The table below lists the maximum gap near the Fermi level and maximum shift of a host atom of 10 point defects in crystals that contain bromine, all of which I calculated with PBE in GPAW 26.7.0.

| crystal | crystal structure | defect | max. gap near the Fermi level (eV) | max. shift of a host atom (Å) |
|---|---|---|---|---|
| K2PtBr4 | P4/mmm | Pt vacancy, +2.4% biaxial strain in the (001) plane, cell of 27 atoms | 1.46 | 0.434 |
| NaLiBrCl | R3m | Li vacancy, cell of 27 atoms | 4.56 | 0.202 |
| As4P3Br3 | – | As vacancy (next to 4 P), sheet, cell of 29 atoms | 1.00 | 1.003 |
| Li2BrCl | P4/mmm | Cl-on-Br antisite, cell of 32 atoms | 5.40 | 0.077 |
| CsAuBr3 | I4/mmm | Cs vacancy, cell of 29 atoms | 1.11 | 0.146 |
| Na3BrCl2 | P-6m2 | Cu interstitial, cell of 25 atoms | 2.00 | 0.246 |
| Bi4BrCl3O4 | Amm2 | Bi interstitial, cell of 25 atoms | 1.47 | 1.603 |
| CdBr2 | – | Br vacancy, sheet, cell of 35 atoms | 2.44 | 0.149 |
| SrCaBr4 | R-3m | Ca vacancy, cell of 23 atoms | 4.00 | 0.147 |
| LiBr | rock salt | Li vacancy, cell of 53 atoms | 4.92 | 0.082 |

The maximum gap near the Fermi level ranges from 1.00 eV for the As vacancy in As4P3Br3 to 5.40 eV for the Cl-on-Br antisite in Li2BrCl. I see a general tendency for the maximum gap near the Fermi level to be smaller in crystals whose maximum shift of a host atom is larger. The Li vacancy in NaLiBrCl has a larger maximum shift of a host atom than the Cs vacancy in CsAuBr3 (0.202 Å against 0.146 Å), yet its maximum gap near the Fermi level is larger: 4.56 eV against 1.11 eV. The Cs vacancy in CsAuBr3 and the Ca vacancy in SrCaBr4 have nearly the same maximum shift of a host atom, 0.146 Å and 0.147 Å, but clearly different maximum gaps near the Fermi level: 1.11 eV and 4.00 eV. I compared the 3 crystals that contain lithium with the remainder. Their mean maximum gap near the Fermi level is 4.96 eV, that of the others 1.93 eV.